### Table of band gap and surface energy for films with (010) faces that contain iodine

I calculated the band gap and surface energy of 9 films with (010) faces that contain iodine with PBE, using VASP 6.6.1, and the values are collected in the table below.

| crystal | crystal structure | film | band gap (eV) | surface energy (J/m²) |
|---|---|---|---|---|
| Ni2PI(010) | Cm | 5.6 Å | 0.0 | 0.59 |
| Bi4AsTe4I(010) | C2/m | 8.7 Å | 0.4 | 0.27 |
| Ba6SiGeI4(010) | Fdd2 | 7.1 Å | 0.5 | 0.24 |
| Ca4TeCI2(010) | C2/m | 10.4 Å | 0.6 | 0.43 |
| Ca4AsPI2(010) | C2/m | 8.7 Å | 1.4 | 0.65 |
| BiSI(010) | Pnma | 6.2 Å | 1.6 | 0.31 |
| BiSeI(010) | Pnma | 4.2 Å | 2.0 | 0.15 |
| LiPbIO(010) | C2/m | 6.1 Å | 2.9 | 0.18 |
| BaI2(010) | Pnma | 5.4 Å | 4.2 | 0.03 |

I get the highest surface energy for Ca4AsPI2(010) (0.65 J/m²) and the lowest surface energy for BaI2(010) (0.03 J/m²). There is a loose tendency for crystals with a larger band gap to have a lower surface energy. I'd point out Ca4AsPI2(010) and Bi4AsTe4I(010) as a counterexample. Ca4AsPI2(010) has a band gap of 1.4 eV and Bi4AsTe4I(010) one of 0.4 eV, while their surface energies are 0.65 J/m² and 0.27 J/m², so the surface energy of Ca4AsPI2(010) is higher. A further case is BiSI(010) compared with Ba6SiGeI4(010). With 1.6 eV against 0.5 eV, BiSI(010) has a larger band gap, though its surface energy is higher, at 0.31 J/m² for BiSI(010) and 0.24 J/m² for Ba6SiGeI4(010).